# The density of states near the Fermi level and outward shift of the neighbours of niobium vacancies

We calculated the density of states near the Fermi level and outward shift of the neighbours of 6 niobium vacancies. The method was PBEsol, and the program was VASP. The results fill the table below.

```
crystal   crystal structure                                                                 defect  DOS within 0.4 eV of the Fermi level (states/eV per atom)  mean outward shift of neighbours (Å)
Nb3Sb                 Pm-3n                                           Nb vacancy, cell of 31 atoms                                                      0.694                                 0.002
NbW4                 I4/mmm                                           Nb vacancy, cell of 24 atoms                                                      0.588                                -0.026
NbC                  I4/mmm  Nb vacancy, −0.8% biaxial strain in the (001) plane, cell of 31 atoms                                                      0.338                                 0.005
Nb3Pt                 Pm-3n                                           Nb vacancy, cell of 31 atoms                                                      0.987                                -0.032
TaNbW2                 Pmmm                                           Nb vacancy, cell of 31 atoms                                                      0.717                                -0.071
TaNb2CN2               Immm                                           Nb vacancy, cell of 29 atoms                                                      0.364                                 0.006
```

Sort the crystals by density of states near the Fermi level, and the outward shift of the neighbours mostly falls as you go. The tendency does not hold for the Nb vacancy in Nb3Sb and the Nb vacancy in NbW4. With 0.694 states/eV per atom against 0.588 states/eV per atom, the Nb vacancy in Nb3Sb has the higher density of states near the Fermi level, but with 0.002 Å against -0.026 Å, its outward shift of the neighbours is larger.